Calculated elastic constant C33, volume per atom and Poisson's ratio of crystals that contain antimony

Here we summarize MACE-MPA-0 calculations in MACE of the elastic constant C33, volume per atom and Poisson's ratio for 17 crystals that contain antimony.

| crystal | structure | C33 (GPa) | volume per atom (Å³) | Poisson's ratio |
|---|---|---|---|---|
| BiSb7 | R3m | 38 | 33.04 | 0.32 |
| Sr4Sb2O | I4/mmm | 78 | 30.96 | 0.23 |
| In6SbAs5 | P3m1 | 86 | 30.78 | 0.33 |
| In5SbP4 | I-4 | 83 | 28.16 | 0.32 |
| AlInSbP | P-4m2 | 84 | 27.72 | 0.31 |
| AlGa2Sb2As | P3m1 | 106 | 27.45 | 0.29 |
| Ga2SbP | P-4m2 | 89 | 24.96 | 0.27 |
| Al5SbAs4 | R3m | 133 | 24.45 | 0.31 |
| Al2Ga6SbAs7 | P3m1 | 136 | 24.32 | 0.30 |
| Ga5SbAs2P2 | R3m | 127 | 23.64 | 0.28 |
| Al4SbAsP2 | R3m | 140 | 23.20 | 0.31 |
| AlInSbN | P3m1 | 122 | 22.25 | 0.34 |
| TiMnSb2 | P-3m1 | 83 | 21.08 | 0.25 |
| CoCuSbAs | P3m1 | 161 | 16.53 | 0.35 |
| Ca2CuSbO4 | P4/mmm | 111 | 14.15 | 0.32 |
| ScAlSb2O6 | R3m | 152 | 13.60 | 0.32 |
| K2TaSbO6 | P4/mmm | 357 | 13.05 | 0.22 |

In general, crystals with a higher elastic constant C33 have a smaller volume per atom, although the relation is only approximate. One exception is Al5SbAs4, with an elastic constant C33 of 133 GPa and a volume per atom of 24.45 Å³, compared with TiMnSb2, with an elastic constant C33 of 83 GPa and a volume per atom of 21.08 Å³. Its elastic constant C33 is higher, but its volume per atom is larger.

Averaged over the 4 crystals that contain oxygen, the elastic constant C33 is 174 GPa. For the rest of the table it is 107 GPa. The elastic constant C33 spans from 38 GPa for BiSb7 to 357 GPa for K2TaSbO6.